Crystals of space group R3m and their bulk modulus, mean nearest-neighbour distance and Debye temperature

The bulk modulus, mean nearest-neighbour distance and Debye temperature of 12 crystals of space group R3m are given below. Each value is a calculated result. The calculations used PBE in the unnamed code.

```
crystal     bulk modulus (GPa)  mean nearest-neighbour distance (Å)  elastic Debye temperature (K)
ScZnTlO4                130.41                                2.071                            358
ZnInTlO4                122.16                                2.104                            298
SiGe3Sn3C                60.52                                2.287                            275
Al4SbAsP2                67.42                                2.439                            402
AlInSbP                  52.94                                2.509                            282
AlIn3As2P2               57.93                                2.529                            290
GaIn3As2P2               56.11                                2.534                            278
Sn4SeS7                  36.88                                2.613                            266
Na3SbSe3S                17.88                                2.618                            147
Sn4Se3S5                 35.09                                2.639                            244
MgHgTeSe                 37.56                                2.719                            164
GaInSb2                  39.44                                2.741                            211
```

The mean nearest-neighbour distance mostly falls as the bulk modulus grows. A few crystals may break this pattern. GaInSb2 and Na3SbSe3S go against this tendency. GaInSb2 has the higher bulk modulus, 39.44 GPa against 17.88 GPa. Yet its mean nearest-neighbour distance is larger, 2.741 Å against 2.618 Å. GaInSb2 has the largest mean nearest-neighbour distance in the table, at 2.741 Å. ScZnTlO4 has the smallest, at 2.071 Å.